Crystals that contain scandium: effective electron mass, minimum direct gap and formation energy

The table lists the effective electron mass, minimum direct gap and formation energy of 8 crystals that contain scandium, calculated with PBE in the unnamed code. The mean atomic mass is not a calculated result but follows from the formula.

| crystal | mean atomic mass (u) | electron mass (mₑ) | minimum direct gap (eV) | formation energy (eV/atom) |
|---|---|---|---|---|
| Sc3InO6 (R-3) | 34.6 | 0.5 | 3.89 | -2.998 |
| Sc2AlGaO6 (R3) | 28.3 | 0.6 | 4.54 | -2.911 |
| ScGaSi2O7 (C2) | 25.7 | 0.6 | 4.03 | -2.706 |
| ScAl2InCd2O8 (Pm) | 40.5 | 0.3 | 1.66 | -2.190 |
| ScInCdO4 (R3m) | 48.0 | 0.2 | 1.26 | -2.048 |
| YSc4InN6 (C2) | 39.0 | 0.3 | 1.47 | -1.449 |
| ScGa2N3 (P6_3mc) | 37.7 | 0.2 | 2.08 | -0.787 |
| Sc2Ga3InN6 (Cm) | 41.5 | 0.2 | 1.27 | -0.516 |

The minimum direct gap is largest for Sc2AlGaO6 and smallest for ScInCdO4, at 4.54 eV and 1.26 eV. In most cases, the crystals with the higher mean atomic mass have the smaller minimum direct gap. Compare Sc2AlGaO6 with ScGaSi2O7: mean atomic mass 28.3 u against 25.7 u, minimum direct gap 4.54 eV against 4.03 eV. The mean atomic mass of Sc2AlGaO6 is higher, and still its minimum direct gap is larger.